A table of volume per atom, effective hole mass and effective electron mass for crystals that contain aluminium

Each row of the table below is one of 6 crystals that contain aluminium. The columns give the volume per atom, effective hole mass and effective electron mass, which we calculated with MS1 in VASP.

| crystal | structure | volume per atom (Å³) | hole mass (mₑ) | electron mass (mₑ) |
|---|---|---|---|---|
| Al6SbAs3P2 | P3m1 | 23.34 | 0.302 | 0.41 |
| Al2GeSe | I-42d | 23.90 | 0.570 | 0.35 |
| AlGa3Te2S4 | Cm | 26.46 | 1.827 | 0.45 |
| Al2TeS2 | I4_1md | 26.28 | 1.888 | 0.55 |
| Al3GaTe2S4 | Cm | 26.31 | 1.845 | 0.43 |
| LaAlSe3 | R-3c | 24.05 | 0.355 | 0.74 |

As a rule, a larger volume per atom went along with a larger effective hole mass in this table. The rule was a tendency, and it had exceptions. The trend did not hold for every pair. AlGa3Te2S4 had the larger volume per atom (26.46 Å³ against 26.28 Å³), yet its effective hole mass (1.827 mₑ) was smaller than that of Al2TeS2 (1.888 mₑ). The volume per atom was largest for AlGa3Te2S4 at 26.46 Å³ and smallest for Al6SbAs3P2 at 23.34 Å³.